Below are 8 crystals of four elements. Their maximum zone-centre phonon frequency without LO shift and density come from MACE-MPA-0+D3(BJ) calculations carried out in MACE 0.3.16.

```
crystal     structure  max. phonon at Γ, no LO shift (cm⁻¹)  density (g/cm³)
Sr3CaNb2O9      P-3m1                                 846.3             4.86
SrCaSn2O6       Fm-3m                                 826.7             5.70
In5Sb2As2P       Imm2                                 315.0             5.48
GaIn3Se2S2        R3m                                 285.6             4.88
YTiAl2O6        I-42m                                 833.9             4.96
In2Cu2TeS3         C2                                 300.4             5.23
CuPH2O2          C2/m                                2300.8             3.05
KCuH2O2            C2                                3511.8             2.65
```

The density ranges from 2.65 g/cm³ for KCuH2O2 to 5.70 g/cm³ for SrCaSn2O6. The density and the maximum zone-centre phonon frequency without LO shift tend to move in opposite directions: a higher density usually means a lower maximum zone-centre phonon frequency without LO shift. The tendency does not hold for SrCaSn2O6 and GaIn3Se2S2. Although SrCaSn2O6 has the higher density, 5.70 g/cm³ compared with 4.88 g/cm³, its maximum zone-centre phonon frequency without LO shift of 826.7 cm⁻¹ is higher than the 285.6 cm⁻¹ of GaIn3Se2S2. Of the crystals listed, 3 contain copper. Their mean density is 3.64 g/cm³, compared with 5.18 g/cm³ for the others.